# Calculated mean nearest-neighbour distance, electronic permittivity, lattice parameter c and minimum direct gap of crystals of space group Pnnm

We report here the mean nearest-neighbour distance, electronic permittivity, lattice parameter c and minimum direct gap of 6 crystals of space group Pnnm, as calculated at the r2SCAN+D4 level in the unnamed plane-wave code.

```
crystal  mean nearest-neighbour distance (Å)  electronic relative permittivity  c (Å)  minimum direct gap (eV)
CaF2                                   2.242                              2.03   3.56                     7.62
GaS                                    2.315                              6.47   3.64                     2.52
GaSe                                   2.445                              7.56   3.82                     2.08
CaCl2                                  2.734                              2.69   4.14                     6.07
CaBr2                                  2.887                              3.05   4.31                     5.15
CaI2                                   3.117                              3.60   4.59                     3.94
```

Ordered by minimum direct gap, the crystals fall in exactly the reverse sequence to that obtained by electronic permittivity.